# Calculated work function and mean nearest-neighbour distance for films with (11-20) faces

For 16 films with (11-20) faces, the work function and mean nearest-neighbour distance were calculated with PBEsol using SIESTA. The results are collected in the following table.

```json
[
  {"crystal": "AlCu(11-20)", "crystal structure": "–", "film": "8 Å, Al at the surface", "work function (eV)": 3.98, "mean nearest-neighbour distance (Å)": 2.484},
  {"crystal": "PtSn(11-20)", "crystal structure": "NiAs type", "film": "4.1 Å", "work function (eV)": 4.54, "mean nearest-neighbour distance (Å)": 2.710},
  {"crystal": "TaP(11-20)", "crystal structure": "WC type", "film": "11.6 Å", "work function (eV)": 3.97, "mean nearest-neighbour distance (Å)": 2.489},
  {"crystal": "Li3ZnSn(11-20)", "crystal structure": "R3m", "film": "6.8 Å", "work function (eV)": 3.66, "mean nearest-neighbour distance (Å)": 2.674},
  {"crystal": "Hf(11-20)", "crystal structure": "–", "film": "10 Å, Hf at the surface", "work function (eV)": 2.76, "mean nearest-neighbour distance (Å)": 2.983},
  {"crystal": "TaHgS2(11-20)", "crystal structure": "R-3m", "film": "9.9 Å", "work function (eV)": 4.76, "mean nearest-neighbour distance (Å)": 2.480},
  {"crystal": "BaSi2(11-20)", "crystal structure": "CdI2 type", "film": "4.1 Å", "work function (eV)": 2.95, "mean nearest-neighbour distance (Å)": 2.672},
  {"crystal": "Ti(11-20)", "crystal structure": "–", "film": "9 Å, Ti at the surface", "work function (eV)": 2.62, "mean nearest-neighbour distance (Å)": 2.731},
  {"crystal": "Hf2Nb(11-20)", "crystal structure": "–", "film": "10 Å, Nb at the surface", "work function (eV)": 3.70, "mean nearest-neighbour distance (Å)": 2.821},
  {"crystal": "NiCu(11-20)", "crystal structure": "R-3m", "film": "3.7 Å", "work function (eV)": 4.37, "mean nearest-neighbour distance (Å)": 2.374},
  {"crystal": "Ag(11-20)", "crystal structure": "R-3m", "film": "7.1 Å", "work function (eV)": 4.16, "mean nearest-neighbour distance (Å)": 2.818},
  {"crystal": "Al3NiCu(11-20)", "crystal structure": "P3m1", "film": "4.1 Å", "work function (eV)": 4.46, "mean nearest-neighbour distance (Å)": 2.435},
  {"crystal": "ZrHf2(11-20)", "crystal structure": "–", "film": "10 Å, Zr at the surface", "work function (eV)": 2.59, "mean nearest-neighbour distance (Å)": 3.017},
  {"crystal": "NbP(11-20)", "crystal structure": "WC type", "film": "8.2 Å", "work function (eV)": 3.85, "mean nearest-neighbour distance (Å)": 2.479},
  {"crystal": "S(11-20)", "crystal structure": "Pm-3m", "film": "5.3 Å", "work function (eV)": 5.20, "mean nearest-neighbour distance (Å)": 2.434},
  {"crystal": "Al2CoCu3(11-20)", "crystal structure": "–", "film": "8 Å, Co at the surface", "work function (eV)": 4.47, "mean nearest-neighbour distance (Å)": 2.393}
]
```

Of all crystals listed, ZrHf2(11-20) shows the largest mean nearest-neighbour distance (3.017 Å). At the other end of the range stands NiCu(11-20), with 2.374 Å. Crystals with a larger mean nearest-neighbour distance tend to have a smaller work function, although the relation is not strict. Against this tendency, PtSn(11-20) has a larger mean nearest-neighbour distance than NbP(11-20) (2.710 Å and 2.479 Å) but a larger work function (4.54 eV and 3.85 eV). Although the mean nearest-neighbour distance of PtSn(11-20) (2.710 Å) is close to that of Ti(11-20) (2.731 Å), the two differ clearly in work function, with 4.54 eV against 2.62 eV.